For 12 crystals that contain nickel I calculated the density and volume per atom with EAM, using LAMMPS 22 Jul 2025, and collected the results in the table below. The mean atomic mass is listed for reference. It is fixed by the composition, not computed.

```
crystal        structure  density (g/cm³)  volume per atom (Å³)  mean atomic mass (u)
NiCu                  C2            8.953                11.336                  61.1
CoNi2Pd           P4/mmm            9.687                12.117                  70.7
Fe2CoNi4Pt          Pmmm           10.989                11.342                  75.1
CoNiPt2              R3m           16.144                13.058                 126.9
NiPt2           fluorite           16.890                14.710                 149.6
NiAu                R-3m           14.872                14.273                 127.8
FeNi3Pd3Pt         P-4m2           11.939                12.974                  93.3
Al3Ni2             P-3m1            4.904                13.431                  39.7
Fe2Co2Ni3Pt         P4mm           10.936                11.402                  75.1
FeCo2Ni2          I4/mmm            8.694                11.119                  58.2
Al4Co3Ni           Im-3m            6.290                11.332                  42.9
Fe2Co6Ni6PdPt      I-42m           10.117                11.479                  69.9
```

Density and mean atomic mass broadly move in the same direction in this set: a higher density tends to come with a higher mean atomic mass. Compare CoNiPt2 with NiAu. Although CoNiPt2 has the higher density, 16.144 g/cm³ against 14.872 g/cm³, its mean atomic mass of 126.9 u is lower than that of NiAu, 127.8 u. Compared with CoNiPt2, the crystal NiAu has heavier atoms but also more volume per atom, 14.273 Å³ against 13.058 Å³. Since density is mean atomic mass over volume per atom, the larger volume makes NiAu the less dense one. The density ranges from 4.904 g/cm³ for Al3Ni2 up to 16.890 g/cm³ for NiPt2.